Films that contain rhodium: computed mean nearest-neighbour distance and density of states near the Fermi level

The mean nearest-neighbour distance and density of states near the Fermi level given below were computed for 11 films that contain rhodium at the PBE level, with VASP used for all runs.

```
crystal         crystal structure                     film  mean nearest-neighbour distance (Å)  DOS within 0.2 eV of the Fermi level (states/eV per atom)
PtRhO4(010)                  Cmmm                    9.7 Å                                 1.98                                                      0.622
RhSi(010)                  P2_1/c                    4.6 Å                                 2.38                                                      0.444
TiAlRh2(110)                    –   8 Å, Ti at the surface                                 2.58                                                      0.824
Cu2Rh3Re5(110)                  –  10 Å, Cu at the surface                                 2.60                                                      1.165
ZrAlRh2(110)                    –   8 Å, Zr at the surface                                 2.60                                                      0.614
Rh3Mo(0001)              P6_3/mmc                    8.7 Å                                 2.60                                                      1.300
Al3Rh(110)                 P4/mmm                    8.1 Å                                 2.62                                                      0.560
Rh2Ru3(111)                     –  11 Å, Rh at the surface                                 2.66                                                      1.355
PtRh(111)                       –   9 Å, Pt at the surface                                 2.67                                                      1.629
Pt3Rh2(001)                     –  10 Å, Rh at the surface                                 2.71                                                      2.114
Pt2Rh(0001)                     –  14 Å, Pt at the surface                                 2.74                                                      2.049
```

A larger mean nearest-neighbour distance mostly goes together with a higher density of states near the Fermi level in this table. Exceptions exist, such as Al3Rh(110) compared with TiAlRh2(110). The mean nearest-neighbour distance of Al3Rh(110) (2.62 Å) is larger than that of TiAlRh2(110) (2.58 Å), but its density of states near the Fermi level (0.560 states/eV per atom) is lower than 0.824 states/eV per atom. A pair with nearly identical mean nearest-neighbour distance is Rh3Mo(0001) and Al3Rh(110), at 2.60 Å and 2.62 Å. Their values of density of states near the Fermi level, 1.300 states/eV per atom and 0.560 states/eV per atom, are quite different.